Listed in the table are the elastic constant C13, elastic constant C11, elastic constant C33 and maximum zone-centre phonon frequency without LO shift of 12 crystals that contain carbon, computed with PET-OMat-S using the UPET code.

| crystal | structure | C13 (GPa) | C11 (GPa) | C33 (GPa) | max. phonon at Γ, no LO shift (cm⁻¹) |
|---|---|---|---|---|---|
| Si3Ge5Sn3C | P3m1 | 31 | 110.20 | 134.9 | 519.90 |
| TiNb2C | P6_3/mmc | 85 | 167.86 | 266.4 | 590.86 |
| Mg2Mn6CN | P4/mmm | 58 | 177.36 | 188.5 | 652.43 |
| Zr2Fe4SnC | P4/mmm | 150 | 234.74 | 241.8 | 286.99 |
| SrV2C2 | P4mm | 25 | 266.95 | 138.8 | 692.79 |
| ScTaC2 | P6_3/mmc | 153 | 403.61 | 329.4 | 617.22 |
| HfNbC2 | P-6m2 | 104 | 405.36 | 557.0 | 649.37 |
| Hf2TiC3 | P-3m1 | 127 | 448.71 | 433.4 | 664.27 |
| TiNb5CN5 | P4mm | 135 | 454.94 | 521.5 | 645.08 |
| Ta5C6 | P6_3/mcm | 167 | 471.26 | 421.8 | 732.43 |
| NbMoCN | P3m1 | 209 | 472.96 | 622.7 | 584.45 |
| Ta2WC3 | I4/mmm | 156 | 567.18 | 654.0 | 657.87 |

Of all the crystals in the table, Ta2WC3 has the highest elastic constant C11, at 567.18 GPa, and Si3Ge5Sn3C the lowest elastic constant C11, at 110.20 GPa. If you sort the table by elastic constant C33, you will find that a higher elastic constant C33 generally means a higher elastic constant C11. One exception is worth pointing out: TiNb2C has a higher elastic constant C33 than SrV2C2 (266.4 GPa against 138.8 GPa), but its elastic constant C11 is lower, 167.86 GPa compared with 266.95 GPa.